### Crystals of space group Cmmm: lattice parameter b and volume per atom

Below are 14 crystals of space group Cmmm. The lattice parameter b and volume per atom shown for them are PBEsol+U results from VASP.

```
crystal  b (Å)  volume per atom (Å³)
SiGeO4   6.145                  8.71
VRuO4    6.637                 10.01
TiGeO4   6.472                 10.20
HfTi3O8  6.621                 11.07
ZnCoF4   6.592                 11.21
ScWO4    6.961                 11.57
TaNbO4   6.983                 11.67
Zr3HfO8  6.852                 12.63
CdCoF4   6.965                 13.34
CaCoF4   6.999                 13.42
LaWO4    7.151                 14.27
SrY      6.023                 38.12
SrLa     6.173                 41.34
SrEu     6.479                 47.75
```

In the table, LaWO4 has the largest lattice parameter b. That value is 7.151 Å. At the other end sits SrY, with 6.023 Å. The volume per atom and the lattice parameter b do not track each other here. Knowing one tells you little about the other. Take the 3 crystals that contain strontium as one group. Their lattice parameter b averages 6.225 Å. Everything else averages 6.762 Å.